# Density, degree of spin polarisation near the Fermi level, mean nearest-neighbour distance and maximum atomic spin moment of crystals that contain copper

For 9 crystals that contain copper, the table gives density, degree of spin polarisation near the Fermi level, mean nearest-neighbour distance and maximum atomic spin moment. The values come from PBEsol calculations run in VASP 6.6.1.

| crystal | structure | density (g/cm³) | degree of spin polarisation (%) | mean nearest-neighbour distance (Å) | max. spin moment of an atom (μB) |
|---|---|---|---|---|---|
| Co2CuPt | Pmmm | 13.07 | 70 | 2.449 | 1.690 |
| Co2NiCu | Imm2 | 9.38 | 71 | 2.452 | 1.627 |
| CuRh | CsCl type | 10.97 | 19 | 2.539 | 0.674 |
| Ba2CuWO6 | I4/mmm | 7.77 | 19 | 2.131 | 0.549 |
| LaCoCuSi2 | I-4m2 | 6.54 | 22 | 2.507 | 0.528 |
| InCo3NiCu3 | P-6m2 | 9.43 | 63 | 2.484 | 1.433 |
| MgZn2CuO4 | Pm | 5.00 | 70 | 1.954 | 0.560 |
| TmInCu2 | Heusler | 9.81 | 81 | 2.827 | 1.422 |
| CoCu3 | I4/mmm | 9.31 | 74 | 2.494 | 1.333 |

Co2CuPt and MgZn2CuO4 mark the two ends of the range in density, with 13.07 g/cm³ and 5.00 g/cm³. As a rule, the entries with a larger maximum atomic spin moment are also those with a higher density. Co2NiCu and CuRh go against this: Co2NiCu has the larger maximum atomic spin moment of the two (1.627 μB against 0.674 μB), yet its density is lower, 9.38 g/cm³ against 10.97 g/cm³.